Maximum gap near the Fermi level and change in volume per atom for point defects in crystals that contain cadmium

The table below lists 15 point defects in crystals that contain cadmium with their maximum gap near the Fermi level and change in volume per atom. All values were calculated with PBEsol in the unnamed plane-wave code.

```
crystal         crystal structure                                                                defect  max. gap near the Fermi level (eV)  change in volume (%)
Cd2SeS                      P-4m2                                             I-doped, cell of 32 atoms                                 0.7                 3.546
ZnCdHgTe3                    P3m1  Bi-doped, −2.4% biaxial strain in the (0001) plane, cell of 24 atoms                                 0.3                 3.351
Zn2CdHgS4                    P3m1                                            Sb-doped, cell of 32 atoms                                 0.5                 3.205
MgZnCd2S4                      Pm                                                                25% Cl                                 0.7                 2.001
Cd2Si2As3P                     C2                                            Se-doped, cell of 32 atoms                                 0.7                 1.743
CdAg2SiS4                  Pmn2_1                                            Se-doped, cell of 32 atoms                                 0.9                 0.907
CdS                      wurtzite                                            As-doped, cell of 48 atoms                                 0.8                 0.468
Zn2Cd2SeS3                    R3m                                            Hg-doped, cell of 48 atoms                                 0.4                 0.115
Cd4HgTe5                      I-4                                            Ga-doped, cell of 30 atoms                                 0.2                −0.071
Cd4Te3S                      Pmm2                                            Al-doped, cell of 32 atoms                                 0.5                −0.119
Cd4Te3Se                       Pm                                            Al-doped, cell of 32 atoms                                 0.3                −0.139
CdCu2SiS4                  Pmn2_1                                            Ag-doped, cell of 32 atoms                                 1.2                −0.537
Zn4Cd8Te4Se5S3                 P1                                                              12.5% Au                                 0.3                −1.320
MgCdHg3S5                    Imm2                                                              16.7% Ag                                 0.3                −1.399
Zn2Cd5Se6S                    R3m                                                                20% Li                                 0.6                −2.368
```

The change in volume per atom ranges from −2.368 % for Zn2Cd5Se6S with 20% Li up to 3.546 % for I-doped Cd2SeS. In this table there is no clear relation between maximum gap near the Fermi level and change in volume per atom.